**Calculated c-axis thermal expansion coefficient at 300 K and shear modulus of crystals of space group P4/mmm**

The table below lists the c-axis thermal expansion coefficient at 300 K and shear modulus of 13 crystals of space group P4/mmm, which we calculate with PET-OMAD-S in UPET.

| crystal | c-axis thermal expansion coefficient at 300 K (×10⁻⁶/K) | shear modulus (GPa) |
|---|---|---|
| Al3Cu | −11.40 | 39 |
| Hg2Pd | −0.30 | 26 |
| NbRh | 1.56 | 76 |
| Hg2Pt | 2.29 | 29 |
| HfTa3C4 | 5.16 | 162 |
| WMo3 | 5.44 | 100 |
| ZrHfC2 | 5.57 | 147 |
| TaMo3 | 5.60 | 84 |
| NbWSi4 | 7.90 | 136 |
| CoRuSi2 | 8.55 | 98 |
| Hg2Ir | 9.39 | 50 |
| Al3Ag | 15.90 | 35 |
| K2PdBr4 | 65.30 | 7 |

Sorting by c-axis thermal expansion coefficient at 300 K does not bring the shear modulus values into any clear order. K2PdBr4 shows the largest c-axis thermal expansion coefficient at 300 K in the table, at 65.30 ×10⁻⁶/K, while Al3Cu has the smallest, at -11.40 ×10⁻⁶/K. The c-axis thermal expansion coefficient at 300 K of ZrHfC2 (5.57 ×10⁻⁶/K) is close to that of TaMo3 (5.60 ×10⁻⁶/K), while their shear moduli differ clearly: 147 GPa against 84 GPa.